The table below lists the band gap and volume per atom of 12 crystals that contain sulfur, all calculated with r2SCAN+D3(BJ)+SOC in the unnamed code.

```
crystal      structure  band gap (eV)  volume per atom (Å³)
CdCu2SnS4        I-42m          0.308                20.832
CdCu2SnSeS3         Cm          0.268                21.606
Cd4Se3S            R3m          0.988                27.484
WSeS              C2/m          1.051                19.317
ScSiS3           P-31m          1.327                21.213
In4TeSeS2         P3m1          0.320                29.375
Nb5W3Se8S8          P1          0.000                20.334
AlTlCu2SeS3         P1          0.363                20.609
Cu3SbS4          I-42m          0.000                19.002
WMoS4            P-3m1          0.944                17.925
Cu2HgGeS4        I-42m          0.358                19.500
Bi2SO2            Pnnm          0.908                17.801
```

In this set, the volume per atom was largest for In4TeSeS2, with 29.375 Å³, and smallest for Bi2SO2, with 17.801 Å³. The values did not reveal any clear link between the band gap and the volume per atom.